# Data on point defects in crystals that contain germanium: maximum atomic spin moment and maximum gap near the Fermi level

This table gives maximum atomic spin moment and maximum gap near the Fermi level for 11 point defects in crystals that contain germanium. They were computed in the unnamed code at the r2SCAN+D3(BJ) level.

| crystal | crystal structure | defect | max. spin moment of an atom (μB) | max. gap near the Fermi level (eV) |
|---|---|---|---|---|
| Th2SiGeO8 | I-4m2 | Si vacancy, cell of 47 atoms | 0.89 | 3.799 |
| CaGe2O5 | Pbam | In-doped, cell of 32 atoms | 0.24 | 3.192 |
| MgGeN2 | Pna2_1 | Ga-doped, cell of 32 atoms | 0.19 | 3.190 |
| Cd2SiGeO6 | R3 | Ga-doped, cell of 40 atoms | 0.07 | 2.610 |
| GeO2 | P3_121 | H-doped, cell of 27 atoms | 0.12 | 2.262 |
| MgGeO3 | R-3 | Au-doped, cell of 40 atoms | 0.50 | 2.103 |
| Ge3N4 | I-43d | 6.25% C | 0.46 | 1.621 |
| GeS2 | Ibam | Bi-doped, cell of 36 atoms | 0.14 | 1.308 |
| In2Ge2O7 | Fd-3m | Ge vacancy, cell of 43 atoms | 0.57 | 1.083 |
| GeSe2 | I-42d | Bi-doped, cell of 48 atoms | 0.14 | 1.004 |
| SiGe3Sn2N8 | R3m | Sn vacancy (6-fold site), cell of 27 atoms | 0.55 | 0.587 |

Within this table, the maximum gap near the Fermi level does not follow the maximum atomic spin moment in any clear way.